**Point defects in crystals that contain nitrogen: maximum atomic spin moment and gap between filled and empty levels**

For 12 point defects in crystals that contain nitrogen, the maximum atomic spin moment and gap between filled and empty levels given below were obtained from revTPSS calculations carried out in VASP. Prior to these calculations, all structures were relaxed with PBE.

| crystal | crystal structure | defect | max. spin moment of an atom (μB) | gap between filled and empty levels (eV) |
|---|---|---|---|---|
| TaNbAl2N4O2 | P1 | 25% C | 0.33 | 1.04 |
| Mg2SiGeN4 | Pc | C-doped, cell of 32 atoms | 0.33 | 0.72 |
| Si3N4 | P31c | C-doped, cell of 28 atoms | 0.36 | 0.15 |
| Al2GaN3 | P6_3mc | Al vacancy (site 2 of 2), cell of 47 atoms | 0.47 | 0.13 |
| Zr3Ge3N8 | R3 | N vacancy (next to 1 Ge and 2 Zr), cell of 27 atoms | 0.22 | 0.12 |
| AlGaIn2N4 | P3m1 | Ga vacancy, cell of 31 atoms | 0.49 | 0.11 |
| Al2InN3 | Cm | In vacancy (site 1 of 2), cell of 35 atoms | 0.46 | 0.10 |
| Al2GaInN4 | P222_1 | Al vacancy (site 2 of 2), cell of 31 atoms | 0.49 | 0.04 |
| LiZnN | half-Heusler | N interstitial, cell of 49 atoms | 0.33 | 0.00 |
| Al3NO3 | R-3m | C-doped, cell of 28 atoms | 0.37 | 0.00 |
| Si5GeN8 | I-4 | B-doped, cell of 28 atoms | 0.07 | 0.00 |
| Al3InN4 | P-43m | Cd-doped, cell of 32 atoms | 0.12 | 0.00 |

The maximum atomic spin moment shows no systematic dependence on the gap between filled and empty levels for these crystals.